# The maximum gap near the Fermi level and maximum shift of a host atom of point defects in crystals that contain silicon

Using the unnamed code, the maximum gap near the Fermi level and maximum shift of a host atom of 7 point defects in crystals that contain silicon were calculated with r2SCAN. The results are set out in the table below.

| crystal | crystal structure | defect | max. gap near the Fermi level (eV) | max. shift of a host atom (Å) |
|---|---|---|---|---|
| Si3Ge4Sn | I-42m | Sn interstitial, cell of 33 atoms | 0.287 | 2.5 |
| TiSiC2 | Cm | Si vacancy (site 4 of 5), cell of 39 atoms | 0.463 | 1.7 |
| ZrSiC2 | R3m | O interstitial, cell of 65 atoms | 1.191 | 0.6 |
| InCuSiSe4 | I-4 | Cu-on-In antisite, cell of 35 atoms | 1.394 | 0.2 |
| SiGe3O8 | C2/m | Si vacancy, cell of 47 atoms | 2.748 | 0.2 |
| Si3Ge3N8 | Imm2 | N vacancy (site 2 of 4), cell of 27 atoms | 1.508 | 0.1 |
| SiC | wurtzite | C vacancy, cell of 47 atoms | 1.476 | 0.1 |

Looking down the column for maximum gap near the Fermi level, we find the largest value for the Si vacancy in SiGe3O8 (2.748 eV) and the smallest for the Sn interstitial in Si3Ge4Sn (0.287 eV). By and large, the maximum gap near the Fermi level falls as the maximum shift of a host atom rises in this table, so that a larger maximum shift of a host atom usually means a smaller maximum gap near the Fermi level. An exception is the Si vacancy in SiGe3O8: its maximum shift of a host atom is larger than that of the C vacancy in SiC (0.2 Å against 0.1 Å), yet its maximum gap near the Fermi level is larger (2.748 eV against 1.476 eV).